Crystals of three elements with their computed maximum zone-centre phonon frequency without LO shift, shear modulus and elastic constant C44

Listed are 9 crystals of three elements together with their maximum zone-centre phonon frequency without LO shift, shear modulus and elastic constant C44. The numbers come from calculations with PBEsol, run in the unnamed plane-wave code.

```
crystal            max. phonon at Γ, no LO shift (cm⁻¹)  shear modulus (GPa)  C44 (GPa)
Zn3HgTe4 (P6_3mc)                                182.17                 20.6      17.17
GaNi4Ge3 (Im-3m)                                 222.06                 24.8      27.50
Al6CuW (P4/mmm)                                  360.13                 27.6      16.01
Y2ZnPt (P4/mmm)                                  188.46                 39.2      41.63
ZrGe2O6 (P-31m)                                  743.51                117.9     143.62
ThB2C (R-3m)                                    1346.61                129.5      94.44
YSc4N5 (I4/mmm)                                  633.03                152.8     155.25
Hf4TiN5 (I4/mmm)                                 642.79                176.7     134.88
Nb5MoN6 (P-6m2)                                  661.58                193.9     176.22
```

At 1346.61 cm⁻¹, ThB2C tops the table in maximum zone-centre phonon frequency without LO shift, while Zn3HgTe4 sits at the bottom with 182.17 cm⁻¹. There is a general tendency for a higher shear modulus to go with a higher maximum zone-centre phonon frequency without LO shift. Do not expect it to hold for every pair. A case that breaks the pattern is YSc4N5. Its shear modulus of 152.8 GPa is higher than the 117.9 GPa of ZrGe2O6, and yet its maximum zone-centre phonon frequency without LO shift, at 633.03 cm⁻¹, is lower than the 743.51 cm⁻¹ of ZrGe2O6.